A look at Fermi velocities in crystals that contain tantalum

For 13 crystals that contain tantalum, we calculated the Fermi velocities. The calculations used LDA and were carried out in GPAW. The mean atomic mass needs no simulation. Each formula determines it.

```
crystal  structure  mean atomic mass (u)  mean Fermi velocity (×10⁵ m/s)
ZrTa2       I4/mmm                   151                             3.6
TiTaW2        Pmmm                   149                             4.8
TiTaWMo       Cmm2                   127                             4.1
TaGe        I4_1md                   127                             2.4
TaMo2       I4/mmm                   124                             8.0
ZrTaGe2       Pmm2                   104                             5.4
TaAl     CsCl type                   104                             4.4
TaWCN          R3m                    98                             6.7
TaAl2       P6/mmm                    78                             4.3
TaMoCN      P4/mmm                    76                             5.7
TaNbCN        Pmm2                    75                             3.9
TaAl3       I4/mmm                    65                             3.3
TaVC2         R-3m                    64                             5.1
```

Of all the crystals here, TaMo2 has the highest Fermi velocity, at 8.0 ×10⁵ m/s. TaGe has the lowest, at 2.4 ×10⁵ m/s. For this set of crystals, the Fermi velocity does not track the mean atomic mass.